## Table of band gap and effective electron mass for crystals that contain indium

For 9 crystals that contain indium we computed the band gap and effective electron mass at the BLYP level in Quantum ESPRESSO 7.5. The results are given in the following table. For the structures, we relied on a prior relaxation with PBEsol.

| crystal | structure | band gap (eV) | electron mass (mₑ) |
|---|---|---|---|
| ScIn3B2N6 | Cm | 0.6 | 0.22 |
| Al3In3SbAs4P | Cm | 0.7 | 0.07 |
| In2CdS4 | spinel | 1.2 | 0.11 |
| ScAl2In3N6 | Cm | 1.3 | 0.22 |
| Al2GaInN4 | P3m1 | 1.4 | 0.22 |
| Y3Al2InN6 | P3m1 | 1.5 | 0.28 |
| MgIn2S4 | spinel | 1.8 | 0.40 |
| ScInN2 | R-3m | 2.0 | 0.74 |
| Sc3Al2InN6 | P3m1 | 2.2 | 0.37 |

Of all the crystals listed, ScInN2 has the largest effective electron mass at 0.74 mₑ, while Al3In3SbAs4P has the smallest at 0.07 mₑ. The band gap and the effective electron mass mostly move together here. A crystal with a larger band gap usually also has a larger effective electron mass. For In2CdS4 against ScIn3B2N6 it works the other way: the larger band gap belongs to In2CdS4 (1.2 eV against 0.6 eV), but the effective electron mass of In2CdS4 is smaller (0.11 mₑ against 0.22 mₑ). On average, the effective electron mass is 0.39 mₑ for the 4 crystals that contain scandium and 0.22 mₑ for all others.